**Calculated density and lattice parameter c of crystals of space group P31m that contain carbon**

Listed below are 16 crystals of space group P31m that contain carbon with their density and lattice parameter c, as obtained from r2SCAN calculations in VASP 6.6.1.

| crystal | density (g/cm³) | c (Å) |
|---|---|---|
| TaNb5C3N3 | 9.185 | 5.49 |
| Si6Ge5C | 3.968 | 6.21 |
| Ta2Nb3WC3N3 | 11.615 | 5.51 |
| Si5PbC6 | 5.101 | 5.22 |
| Ti5NbC3 | 5.086 | 4.92 |
| GePb6C5 | 9.292 | 6.34 |
| GeSn6C5 | 6.574 | 6.05 |
| AlIn2Si3C3N3 | 4.905 | 5.32 |
| NbV5C3 | 6.218 | 4.60 |
| SiSn5C6 | 6.418 | 5.70 |
| Nb5SiC6 | 6.169 | 4.48 |
| Al2InSi3C3N3 | 4.145 | 5.16 |
| Ta5SiC6 | 11.034 | 4.45 |
| TiW3Si2C6 | 8.330 | 5.44 |
| Hf5NbC3 | 11.825 | 5.24 |
| Ta2WMo3C3N3 | 12.182 | 5.55 |

The lattice parameter c ranges from 4.45 Å for Ta5SiC6 to 6.34 Å for GePb6C5. When the crystals are ordered by density, the values of the lattice parameter c show no clear trend. The 3 crystals that contain germanium have a mean lattice parameter c of 6.20 Å, the remaining ones a mean of 5.16 Å.